**A data brief on crystals that contain zinc: density, elastic constant C44 and volume per atom**

This brief collects calculated values of density, elastic constant C44 and volume per atom for 7 crystals that contain zinc. All calculations were done with optB88-vdW in CP2K 2026.2.

```
crystal,density (g/cm³),C44 (GPa),volume per atom (Å³)
ZnS (zinc blende),3.985,42,20.30
Zn3HgSeS3 (P3m1),5.211,19,22.78
KZnBi (P4/nmm),5.462,7,31.76
TiZn3 (Cu3Au type),6.662,68,15.21
NbZn3 (Cu3Au type),7.786,84,15.41
ZnNi (CsCl type),8.495,100,12.13
HfZn (CsCl type),11.235,75,18.02
```

Crystals with a higher elastic constant C44 tend to have a smaller volume per atom. Compare NbZn3 with TiZn3: the elastic constant C44 is 84 GPa for NbZn3 and 68 GPa for TiZn3, so NbZn3 has the higher elastic constant C44. Its volume per atom, however, is larger, 15.41 Å³ against 15.21 Å³. The highest elastic constant C44 in the table belongs to ZnNi, at 100 GPa, and the lowest to KZnBi, at 7 GPa.